Calculated bulk modulus, density and formation energy for crystals that contain boron

The bulk modulus, density and formation energy of 6 crystals that contain boron follow. They were calculated with Quantum ESPRESSO 7.5, using PBE.

| crystal | structure | bulk modulus (GPa) | density (g/cm³) | formation energy (eV/atom) |
|---|---|---|---|---|
| Al3BN4 | P-43m | 221.4 | 3.27 | -1.125 |
| AlBN2 | P-4m2 | 256.1 | 3.34 | -0.949 |
| ScBN2 | P4/mmm | 200.2 | 3.72 | 0.089 |
| Ga3BP4 | P-43m | 91.2 | 3.90 | -0.289 |
| In3BP4 | P-43m | 74.1 | 4.52 | -0.068 |
| Ga3InB | Pm-3m | 58.5 | 6.02 | 0.383 |

- Of all entries, Ga3InB has the highest density: 6.02 g/cm³. At the other end is Al3BN4, with 3.27 g/cm³.
- There is a negative tendency. Where the bulk modulus is higher, the density is mostly lower.
- Not every pair fits. For AlBN2 the bulk modulus is 256.1 GPa and the density is 3.34 g/cm³. For Al3BN4 they are 221.4 GPa and 3.27 g/cm³. The density of AlBN2 is higher, although its bulk modulus is higher.
- Split the table. The 3 crystals that contain nitrogen average 3.44 g/cm³ in density. The others average 4.81 g/cm³.